The table below lists the Fermi velocity and density of 15 crystals of two elements. All values were calculated with PBE+SOC in the unnamed code.

| crystal | mean Fermi velocity (×10⁵ m/s) | density (g/cm³) |
|---|---|---|
| TaRe (Cmmm) | 6.224 | 18.58 |
| TaW (Cmmm) | 5.932 | 17.79 |
| AgAu3 (Cu3Au type) | 9.332 | 16.37 |
| WN (wurtzite) | 3.645 | 13.85 |
| TaMo (Cmmm) | 6.408 | 13.62 |
| TaNb (Cmmm) | 5.069 | 12.48 |
| LiAu (CsCl type) | 11.057 | 11.28 |
| TaSi2 (I4/mmm) | 7.379 | 8.90 |
| YbTe (rock salt) | 1.027 | 8.12 |
| GaGe (I-4m2) | 10.871 | 6.16 |
| TiGe (I-4m2) | 3.551 | 5.80 |
| BaCu (CsCl type) | 5.058 | 5.42 |
| ZrSi2 (I4/mmm) | 4.559 | 4.94 |
| SiGe (I-4m2) | 13.132 | 4.85 |
| BaSr3 (Fm-3m) | 2.258 | 2.95 |

Of the crystals in the table, TaRe has the highest density, at 18.58 g/cm³, and BaSr3 has the lowest, at 2.95 g/cm³. No consistent pattern links the Fermi velocity to the density here.